## Computed values of bulk modulus and elastic constant C11 for crystals that contain mercury

The following values of bulk modulus and elastic constant C11 were computed for 8 crystals that contain mercury. All calculations were performed with LDA in GPAW.

| crystal | structure | bulk modulus (GPa) | C11 (GPa) |
|---|---|---|---|
| HgAl2Se4 | I-4 | 41 | 58.6 |
| MgHg2Te3 | I-4m2 | 44 | 69.1 |
| MgZnCdHgTe4 | I-4 | 47 | 60.0 |
| ZnHg3Te4 | P-4m2 | 50 | 76.0 |
| HgCdSe2 | P-4m2 | 58 | 84.4 |
| CdHg2S3 | I-4m2 | 68 | 96.5 |
| ZnHgS2 | P3m1 | 73 | 97.9 |
| ScHg3C | Pm-3m | 82 | 103.2 |

The bulk modulus and the elastic constant C11 are seen to rise together in most cases, so that crystals with a higher bulk modulus tend to show a higher elastic constant C11. Exceptions do occur. For MgZnCdHgTe4, a bulk modulus of 47 GPa is found together with an elastic constant C11 of 60.0 GPa, and for MgHg2Te3, a bulk modulus of 44 GPa together with an elastic constant C11 of 69.1 GPa. Thus MgZnCdHgTe4 has the higher bulk modulus, but its elastic constant C11 is lower. The elastic constant C11 ranges from 58.6 GPa for HgAl2Se4 to 103.2 GPa for ScHg3C. If the crystals that contain tellurium are taken separately, 3 in number, their mean elastic constant C11 is found to be 68.4 GPa, compared with 88.1 GPa for the remainder.